We calculated the volumes per atom of 13 crystals of two elements with PBE in the unnamed plane-wave code. The table reports the results. No calculation enters the mean atomic mass. It is derived from the formula of each crystal.

| crystal | mean atomic mass (u) | volume per atom (Å³) |
|---|---|---|
| RuSi6 (P4/mmm) | 39 | 16.0 |
| Be2H3 (P-3m1) | 4 | 6.0 |
| Sn3Sb2 (R-3c) | 120 | 32.3 |
| BaRe (CsCl type) | 162 | 25.8 |
| CdO2 (P6_3/mmc) | 48 | 16.2 |
| BSe2 (cubic Laves) | 56 | 21.5 |
| RhH2 (I4/mmm) | 35 | 6.7 |
| Cs2Ru (cubic Laves) | 122 | 39.8 |
| Hf2W (P6/mmm) | 180 | 19.4 |
| AlP (P6_422) | 29 | 18.6 |
| Nb3C5 (P4/mmm) | 42 | 11.4 |
| CdSe (rock salt) | 96 | 23.6 |
| Co2Ru (cubic Laves) | 73 | 12.1 |

As a rule, a higher mean atomic mass goes with a larger volume per atom, though the rule need not hold for every pair. One exception is Hf2W. Its mean atomic mass of 180 u exceeds the 120 u of Sn3Sb2, but its volume per atom (19.4 Å³) is smaller than that of Sn3Sb2 (32.3 Å³). The volume per atom is largest for Cs2Ru (39.8 Å³). It is smallest for Be2H3 (6.0 Å³).

The volumes from PBE usually exceed the measured values slightly. This makes the calculated densities slightly too low.